**Computed values of minimum direct gaps for crystals of three elements**

Calculations with DD-r2SCANH in VASP were carried out for 8 crystals of three elements, and the resulting minimum direct gaps are tabulated below. All structures used here had been relaxed beforehand, with PBEsol. The column of mean atomic masses was derived from the formulas, not from the calculations.

```
crystal,structure,minimum direct gap (eV),mean atomic mass (u)
B3SbP2,Imm2,1.4,36
TaAgO3,cubic perovskite,3.9,67
VCu3S4,P-43m,2.5,46
Ga3SbP2,Imm2,1.5,65
Al3SbP2,Imm2,1.4,44
Al2BAs3,Imm2,1.8,48
AgHS,Pmc2_1,2.6,47
LiTaO2,P6_3/mmc,2.9,55
```

A tendency can be seen in the table: where the mean atomic mass is higher, the minimum direct gap is usually larger too. If Ga3SbP2 is compared with AgHS, the tendency is seen to be reversed. The mean atomic mass of Ga3SbP2 (65 u) is higher than that of AgHS (47 u), whereas its minimum direct gap (1.5 eV) is smaller than that of AgHS (2.6 eV).